Crystals that contain aluminium: Fermi velocities

Here we look at 9 crystals that contain aluminium. The table shows their Fermi velocities. We calculated these values with r2SCAN, using VASP. The mean atomic mass was not computed by the program. It is simply worked out from the formula.

| crystal | structure | mean Fermi velocity (×10⁵ m/s) | mean atomic mass (u) |
|---|---|---|---|
| V2Al | I4/mmm | 3.0 | 42.96 |
| CrAl | P4/nmm | 4.1 | 39.49 |
| AlFeRe2 | Pmmm | 4.2 | 113.81 |
| Ta2AlCu | Pmmm | 4.5 | 113.11 |
| TaAl | Cmmm | 6.1 | 103.97 |
| AlNi | WC type | 6.5 | 42.84 |
| MnAl3 | Cu3Au type | 7.0 | 33.97 |
| Mg2AlPd | F-43m | 10.8 | 45.50 |
| Al3In | Cu3Au type | 13.2 | 48.94 |

Sorting the crystals by mean atomic mass does not sort them by Fermi velocity. No clear link between the two appears here. Let us start with the Fermi velocity. Al3In has the highest Fermi velocity in the table, at 13.2 ×10⁵ m/s. V2Al has the lowest, at 3.0 ×10⁵ m/s.